## A table of band gap and elastic constant C11 for crystals that contain boron

The table below lists the band gap and elastic constant C11 of 7 crystals that contain boron, all calculated with vdW-DF-C09 in SIESTA 5.4.2.

```
crystal  structure  band gap (eV)  C11 (GPa)
InBSbP         R3m            0.5        136
B2PN         P-6m2            0.0        452
InBN2         P3m1            0.7        125
BN           P-6m2            4.1        947
GaBP2          R3m            0.4        209
BP        wurtzite            1.1        396
GaBP2         P3m1            0.3        208
```

Among these crystals, BN has the largest band gap (4.1 eV). The smallest value, 0.0 eV, is found for B2PN. Next, look at band gap against elastic constant C11. Here the values do not follow any clear pattern.